**Crystals that contain carbon and their calculated formation energy and volume per atom**

Listed here are 10 crystals that contain carbon with their formation energy and volume per atom, calculated at the PBEsol level using VASP 6.6.1. The mean atomic mass follows directly from the formula and does not depend on the calculations.

| crystal | formation energy (eV/atom) | mean atomic mass (u) | volume per atom (Å³) |
|---|---|---|---|
| W4C3 (R-3m) | 0.12 | 110.2 | 11.16 |
| In2Au2C3 (R3m) | 1.36 | 94.2 | 16.40 |
| Sb2CS (P6_3/mmc) | 0.68 | 71.9 | 18.47 |
| Ta3Si3C5 (Cm) | 0.05 | 62.5 | 10.49 |
| TiTa2V5C4 (P3m1) | −0.53 | 59.4 | 11.65 |
| Al2HgC2 (P-3m1) | 0.49 | 55.7 | 12.99 |
| Zr4Nb2CN5 (P-3m1) | −1.53 | 52.7 | 11.45 |
| HfSi2C3 (Cmc2_1) | −0.20 | 45.1 | 11.73 |
| NbVC2 (P-6) | 0.00 | 42.0 | 11.04 |
| Ti4MoC2N3 (R3m) | −1.31 | 35.3 | 9.62 |

The formation energy is highest for In2Au2C3 and lowest for Zr4Nb2CN5, with values of 1.36 eV/atom and −1.53 eV/atom. Where one crystal has a higher mean atomic mass than another, its formation energy is in most cases higher too. Compared with Sb2CS, W4C3 has a higher mean atomic mass, 110.2 u against 71.9 u. Its formation energy, however, is lower: 0.12 eV/atom for W4C3 and 0.68 eV/atom for Sb2CS.